Using PBE in ABINIT, we calculated the lattice parameter c and band gap of 11 crystals of space group Pm that contain nitrogen, which the table below summarizes. Calculations with PBE usually underestimate band gaps relative to measurement.

```
crystal     c (Å)  band gap (eV)
Sc3GaN4     6.354           1.20
Ga2In2AsN3  6.286           0.00
Al3InP2N2   6.244           0.00
Al3GaP2N2   6.105           0.65
GaIn3N4     6.069           0.00
AlIn3N4     6.026           0.32
Al2GaBP2N2  5.919           0.85
Al3BP2N2    5.905           0.61
Al2GaInN4   5.689           1.56
Ga3AlN4     5.537           2.23
GaAl3N4     5.457           3.39
```

Crystals with a larger lattice parameter c tend to have a smaller band gap. Sc3GaN4 departs from this trend. Its lattice parameter c is larger than that of GaIn3N4 (6.354 Å against 6.069 Å), yet its band gap is larger (1.20 eV against 0.00 eV).